Here you'll find 13 crystals of three elements. For each, the effective electron mass, mean nearest-neighbour distance and formation energy were calculated with PBEsol in VASP.

| crystal | electron mass (mₑ) | mean nearest-neighbour distance (Å) | formation energy (eV/atom) |
|---|---|---|---|
| VAlC2 (R3m) | 0.680 | 1.8905 | 0.177 |
| MgZn7O8 (Cm) | 0.166 | 1.9713 | -1.644 |
| Sc3Ga5N8 (I-4m2) | 0.256 | 1.9829 | -0.953 |
| AlAg2F5 (P4/mmm) | 0.477 | 2.0149 | -2.162 |
| GaIn3O6 (Pm) | 0.154 | 2.0322 | -1.702 |
| Mg5Zn2O7 (C2/m) | 0.307 | 2.0964 | -2.419 |
| Al6SbAs5 (P31m) | 0.143 | 2.4756 | -0.365 |
| Li18SbAs5 (P-62m) | 0.277 | 2.5436 | -0.696 |
| Li2PdBr4 (P4/mmm) | 0.546 | 2.5946 | -1.031 |
| CuAg3I4 (P-43m) | 0.146 | 2.6625 | -0.333 |
| Rb3LiO2 (Pn-3m) | 0.380 | 2.7889 | -0.921 |
| LiInCl2 (P4/mmm) | 0.388 | 2.9545 | -1.153 |
| K2AgI3 (P-3m1) | 0.282 | 3.2580 | -1.144 |

There is no clear connection between the effective electron mass and the formation energy for these crystals. The largest effective electron mass in the table belongs to VAlC2, at 0.680 mₑ, and the smallest effective electron mass belongs to Al6SbAs5, at 0.143 mₑ.